We calculated the elastic constant C11 and lattice parameter c of 10 crystals of space group P4/mmm that contain selenium with PBEsol, using SIESTA 5.4.2, and list them in the table.

| crystal | C11 (GPa) | c (Å) |
|---|---|---|
| MgSnSe2 | 100.8 | 5.7782 |
| Zn2SeS | 163.4 | 5.1753 |
| Ge2TeSe | 104.3 | 5.8080 |
| Sn2SeS | 98.2 | 5.9010 |
| GaInSe2 | 91.4 | 5.7066 |
| Ge2SeS | 128.5 | 5.5154 |
| MgZnSe2 | 132.1 | 5.4173 |
| Pb2SeS | 96.7 | 6.0483 |
| Cd2SeS | 123.5 | 5.5283 |
| CaCuSe2 | 135.0 | 3.8341 |

The elastic constant C11 ranges from 91.4 GPa for GaInSe2 up to 163.4 GPa for Zn2SeS. The lattice parameter c and the elastic constant C11 largely run against each other: a larger lattice parameter c usually comes with a lower elastic constant C11. Not every pair fits, however. Compared with GaInSe2, Ge2TeSe has the larger lattice parameter c, 5.8080 Å against 5.7066 Å, and still its elastic constant C11 of 104.3 GPa is higher than the 91.4 GPa of GaInSe2. The series Ge2SeS 128.5 GPa, Sn2SeS 98.2 GPa, Pb2SeS 96.7 GPa changes only one element, each time for the next one down the group, and the elastic constant C11 drops with every step.